This table holds density, mean nearest-neighbour distance and elastic constant C12 of 9 crystals of space group R3m that contain antimony. Each value is a MACE-MPA-0 result from MACE.

| crystal | density (g/cm³) | mean nearest-neighbour distance (Å) | C12 (GPa) |
|---|---|---|---|
| V2MnCoSb2 | 7.71 | 2.49 | 125.36 |
| Mn2CoAgSb2 | 7.41 | 2.55 | 70.85 |
| Ti2CoCuSb2 | 7.29 | 2.54 | 82.69 |
| CoNiSi2Sb2 | 6.82 | 2.52 | 97.03 |
| AlGaBiSb | 5.63 | 2.71 | 34.10 |
| Ga2B2Sb3P | 5.39 | 2.28 | 40.61 |
| In5SbAs4 | 5.33 | 2.70 | 35.08 |
| In2SbP | 5.09 | 2.65 | 36.45 |
| Fe2SbAsO6 | 4.78 | 1.92 | 107.92 |

The elastic constant C12 ranges from 34.10 GPa for AlGaBiSb to 125.36 GPa for V2MnCoSb2. Sorting by elastic constant C12 brings out an inverse trend. A higher elastic constant C12 generally means a smaller mean nearest-neighbour distance. Against the trend, Ti2CoCuSb2 has a higher elastic constant C12 than Ga2B2Sb3P, 82.69 GPa against 40.61 GPa, and a mean nearest-neighbour distance that is larger, 2.54 Å against 2.28 Å.